## A table of minimum optical phonon frequency, band gap and mean nearest-neighbour distance for crystals that contain bromine

Here we present minimum optical phonon frequency, band gap and mean nearest-neighbour distance for 11 crystals that contain bromine, all calculated with PBE in the unnamed code.

| crystal | structure | min. optical phonon at Γ (cm⁻¹) | band gap (eV) | mean nearest-neighbour distance (Å) |
|---|---|---|---|---|
| Cs2AlCuBr6 | Fm-3m | -55.87 | 0.00 | 2.84 |
| K3IBr2 | P-3m1 | 43.60 | 3.69 | 3.41 |
| CsTlPtBr3Cl3 | R3m | 11.49 | 1.61 | 2.67 |
| K2SnBr6 | Fm-3m | -31.60 | 1.22 | 2.91 |
| KLiPdBr4 | Pmmm | -147.08 | 0.92 | 2.70 |
| K3Na2Br5 | I4/mmm | 23.97 | 4.00 | 3.16 |
| NaLiBrCl | R3m | 77.51 | 4.48 | 2.74 |
| KBrO3 | R3m | 62.81 | 3.99 | 1.92 |
| CsBa2AsBr2 | P-6m2 | 28.23 | 1.06 | 3.44 |
| Zn2BrCl3 | P-6m2 | -25.77 | 0.79 | 2.42 |
| Au4Br3N3 | C2 | -131.62 | 0.00 | 2.18 |

- The band gap and the minimum optical phonon frequency broadly rise together: where the band gap is larger, the minimum optical phonon frequency is mostly higher.
- For CsTlPtBr3Cl3 and CsBa2AsBr2 the pattern is reversed: CsTlPtBr3Cl3 leads in band gap (1.61 eV against 1.06 eV), yet its minimum optical phonon frequency is lower (11.49 cm⁻¹ against 28.23 cm⁻¹).
- Another counterexample comes from KLiPdBr4 and Cs2AlCuBr6. Although KLiPdBr4 shows the larger band gap of the two, at 0.92 eV against 0.00 eV, its minimum optical phonon frequency is lower, with -147.08 cm⁻¹ for KLiPdBr4 and -55.87 cm⁻¹ for Cs2AlCuBr6.
- The 3 crystals that contain caesium have a mean band gap of 0.89 eV, compared with 2.39 eV for the rest.

In the phonon table, negative frequencies denote imaginary modes, which indicate that the structure is not stable in this form.